For 9 point defects in crystals that contain zirconium, the table reports maximum atomic spin moment and gap between filled and empty levels. All entries come from PBEsol calculations run in SIESTA. Prior to these calculations, PBE was used to relax the structures.

```
crystal     crystal structure                                            defect  max. spin moment of an atom (μB)  gap between filled and empty levels (eV)
Li2ZrO3                  C2/c                        Pb-doped, cell of 36 atoms                              0.35                                     0.049
BaZrO3                   Cmmm  4.17% N, +0.8% biaxial strain in the (110) plane                              0.62                                     0.091
Zr2TiSiO8               I-4m2                        Bi-doped, cell of 48 atoms                              0.30                                     0.406
ZrHfO4                  P-4m2                      Hf vacancy, cell of 23 atoms                              0.70                                     0.034
ZrHf3O8                  Pmm2                         N-doped, cell of 24 atoms                              0.53                                     0.236
ZrTiPb2O6                Pmm2                                            25% Bi                              0.38                                     0.000
Li2ZrMoO6                  R3               Mo-on-Zr antisite, cell of 40 atoms                              0.58                                     0.000
Zr3Hf3N4O6                 Cm                                           12.5% C                              0.40                                     0.026
ZrHfTi2O8                 I-4        Ti vacancy (site 2 of 2), cell of 23 atoms                              0.66                                     0.128
```

No clear relation between maximum atomic spin moment and gap between filled and empty levels appears in this table.